This table gathers calculated minimum direct gap and lattice parameter a for 10 crystals of space group R3m that contain tellurium. The calculations were done in VASP 6.6.1 with r2SCAN+D4.

| crystal | minimum direct gap (eV) | a (Å) |
|---|---|---|
| GaTe | 1.1 | 4.08 |
| Sb2TeSe2 | 0.6 | 4.12 |
| Sb2Te2Se | 0.5 | 4.20 |
| BiSbTe2S | 1.1 | 4.21 |
| BiSbTe2Se | 0.4 | 4.26 |
| InTe | 0.8 | 4.32 |
| InBiTe3 | 1.1 | 4.33 |
| BiSbTe3 | 0.5 | 4.34 |
| Zn2Cd2Te3Se | 1.0 | 4.38 |
| ZnCdTe2 | 1.3 | 4.45 |

Knowing the lattice parameter a of a crystal here tells us little about its minimum direct gap. Sb2Te2Se and BiSbTe2S have nearly the same lattice parameter a (4.20 Å and 4.21 Å) but clearly different minimum direct gaps: 0.5 eV and 1.1 eV.